## Computed minimum direct gaps of crystals of space group R3m

I calculated the minimum direct gaps of 11 crystals of space group R3m with HSEsol in VASP 6.6.1, and the results are in the table below. The relaxation of the structures was done separately, with r2SCAN, before these calculations. The mean atomic mass needs no calculation of this kind, since it follows from the formula of each crystal.

| crystal | minimum direct gap (eV) | mean atomic mass (u) |
|---|---|---|
| Ga2O3 | 3.69 | 37.49 |
| Cd2SnPb2Se5 | 0.71 | 115.28 |
| Tl3AsO3 | 2.69 | 105.15 |
| GaB4N5 | 4.41 | 18.30 |
| SiC | 4.16 | 20.05 |
| Tl3AsS3 | 1.65 | 112.03 |
| ZnBeTeS | 1.71 | 58.51 |
| Al2B3As5 | 1.37 | 46.10 |
| IrHS2 | 2.60 | 64.34 |
| Cd2Hg3Se2S3 | 0.45 | 108.07 |
| AlGa2In2P5 | 1.57 | 55.09 |

The minimum direct gap ranges from 0.45 eV for Cd2Hg3Se2S3 to 4.41 eV for GaB4N5. On the whole, the minimum direct gap tends to be smaller where the mean atomic mass is higher. Tl3AsO3 and Al2B3As5 go against this. The mean atomic mass of Tl3AsO3 is higher (105.15 u against 46.10 u), but its minimum direct gap is larger than that of Al2B3As5 (2.69 eV against 1.37 eV). If you separate the 3 crystals that contain gallium from the others, the mean minimum direct gap comes to 3.22 eV for them and 1.92 eV for the rest.